Crystals of three elements: c-axis Drude plasma energy, formation energy and product of resistivity and mean free path

For 6 crystals of three elements, the table gives the c-axis Drude plasma energy, formation energy and product of resistivity and mean free path as calculated with PBEsol in VASP 6.6.1.

\begin{tabular}{lrrr}
\hline
crystal & c-axis Drude plasma energy (eV) & formation energy (eV/atom) & resistivity × mean free path (×10⁻¹⁶ Ω m²) \\
\hline
NiCuRu2 (R-3m) & 4.57 & 0.23 & 5.364 \\
InAuSn2 (P4/mmm) & 8.87 & 0.00 & 8.663 \\
InAu2Sb (P-6m2) & 5.75 & -0.17 & 12.593 \\
ZrV2Si2 (I4/mmm) & 3.89 & -0.67 & 13.463 \\
LaRu2As2 (I4/mmm) & 5.24 & -0.78 & 17.917 \\
Na2PdH2 (I4/mmm) & 0.76 & -0.26 & 51.391 \\
\hline
\end{tabular}

On the whole, the product of resistivity and mean free path is smaller where the formation energy is higher. Na2PdH2 goes against this: its formation energy is higher than that of ZrV2Si2 (-0.26 eV/atom against -0.67 eV/atom), yet its product of resistivity and mean free path is larger (51.391 ×10⁻¹⁶ Ω m² against 13.463 ×10⁻¹⁶ Ω m²). At 0.23 eV/atom, the formation energy of NiCuRu2 is the highest in the table. At -0.78 eV/atom, that of LaRu2As2 is the lowest.